**Crystals of space group Pm that contain sulfur: electronic permittivity and lattice parameter b**

This table holds calculated electronic permittivity and lattice parameter b for 8 crystals of space group Pm that contain sulfur. The method was PBEsol, and the program VASP 6.6.1.

```json
[
  {"crystal": "Zn4SeS3", "electronic relative permittivity": 6.3, "b (Å)": 3.833},
  {"crystal": "Ga3InS4", "electronic relative permittivity": 9.3, "b (Å)": 3.703},
  {"crystal": "Zn3CdSeS3", "electronic relative permittivity": 6.4, "b (Å)": 3.903},
  {"crystal": "Al2In2SeS3", "electronic relative permittivity": 9.5, "b (Å)": 3.799},
  {"crystal": "Mg2ZnCdS4", "electronic relative permittivity": 5.0, "b (Å)": 3.969},
  {"crystal": "K2Y2S3O", "electronic relative permittivity": 4.7, "b (Å)": 3.843},
  {"crystal": "Mg8TeSeS6", "electronic relative permittivity": 4.5, "b (Å)": 4.122},
  {"crystal": "Zn3CdS4", "electronic relative permittivity": 6.1, "b (Å)": 3.854}
]
```

As a tendency, the crystals whose lattice parameter b is larger show a lower electronic permittivity. Against the tendency, Zn3CdSeS3 shows a larger lattice parameter b than K2Y2S3O (3.903 Å against 3.843 Å) together with a higher electronic permittivity (6.4 against 4.7). The highest electronic permittivity in the table is that of Al2In2SeS3, at 9.5, and the lowest is that of Mg8TeSeS6, at 4.5.